All entries in the table come from PBEsol calculations in the unnamed plane-wave code and give the distance to the site's neighbours and gap between filled and empty levels of 11 point defects in crystals that contain tantalum.

```
crystal    crystal structure                      defect  mean distance to neighbours (Å)  gap between filled and empty levels (eV)
MgTa2O6             P4_2/mnm   P-doped, cell of 36 atoms                             2.39                                     0.638
Y2TaNbO8                  P1   N-doped, cell of 24 atoms                             2.26                                     0.424
Ta2O5                   Pmmn                      25% Cr                             1.92                                     0.417
LiTaO3                   R3c                    7.14% Te                             2.05                                     0.224
Ba2LaTaO6                R-3                     4.17% F                             2.23                                     0.000
TaNO                    C2/m  Pb-doped, cell of 48 atoms                             2.24                                     0.000
TaP                   I4_1md  Mo-doped, cell of 36 atoms                             2.49                                     0.000
Li2TaNbO6                 R3  Mo-doped, cell of 40 atoms                             1.95                                     0.000
Ta3N5                   Cmcm                    16.7% Sn                             2.17                                     0.000
KTaO3       cubic perovskite                     16.7% N                             2.04                                     0.000
Ba5Ta4O15              P-3m1   Y-doped, cell of 24 atoms                             2.76                                     0.000
```

Values of distance to the site's neighbours range from 1.92 Å for Ta2O5 with 25% Cr to 2.76 Å for Y-doped Ba5Ta4O15. Knowing the distance to the site's neighbours of a crystal here says little about its gap between filled and empty levels. N-doped Y2TaNbO8 and Ba2LaTaO6 with 4.17% F have nearly the same distance to the site's neighbours, 2.26 Å and 2.23 Å, but their gap between filled and empty levels differs clearly, 0.424 eV against 0.000 eV.